This table holds calculated values of the lattice parameter a and minimum optical phonon frequency for 11 crystals of space group R3c that contain oxygen, obtained with SevenNet-l3i5 in SevenNet 0.13.0. The mean atomic mass in the table is not a result of the calculations but follows from the formula.

```
crystal,a (Å),mean atomic mass (u),min. optical phonon at Γ (cm⁻¹)
AlGaO3,4.93,29,172
TiAlO3,5.02,25,204
NiSnO3,5.27,45,139
ZrNiO3,5.29,40,146
GaInO3,5.33,47,128
HfZnO3,5.34,58,44
InFeO3,5.37,44,123
ZrZnO3,5.38,41,60
HfMnO3,5.44,56,118
ScInO3,5.47,42,134
RuBiO3,5.77,72,80
```

The lattice parameter a is largest for RuBiO3, at 5.77 Å, and smallest for AlGaO3, at 4.93 Å. Where the minimum optical phonon frequency is higher, the lattice parameter a is mostly smaller. ScInO3 and HfZnO3 go against this tendency: ScInO3 has the higher minimum optical phonon frequency (134 cm⁻¹ against 44 cm⁻¹), yet its lattice parameter a is larger (5.47 Å against 5.34 Å).